# Net spin moments per atom for a set of crystals of space group I-4m2

I calculated the net spin moments per atom of 9 crystals of space group I-4m2 with LDA, using VASP, and collected the results in the table below. The column with the mean atomic mass comes from the formulas, not from the calculations.

| crystal | net moment per atom (μB) | mean atomic mass (u) |
|---|---|---|
| Li2FeNiO4 | 0.34 | 24.1 |
| TiVO4 | 0.14 | 27.1 |
| Li2InFeO4 | 0.33 | 31.1 |
| NbVO4 | 0.30 | 34.6 |
| MnO | 0.00 | 35.5 |
| FeO | 0.00 | 35.9 |
| HfVO4 | 0.15 | 48.9 |
| LuFeNiB2C | 0.07 | 53.9 |
| MnSe | 0.00 | 67.0 |

I see a tendency for crystals with a higher mean atomic mass to have a smaller net spin moment per atom, with some exceptions. Compare NbVO4 with TiVO4. With 34.6 u against 27.1 u, NbVO4 has a higher mean atomic mass, yet its net spin moment per atom of 0.30 μB is larger than the 0.14 μB of TiVO4.

Not every crystal here is known to be makeable. The calculations do not settle this, and some of the structures exist only on paper.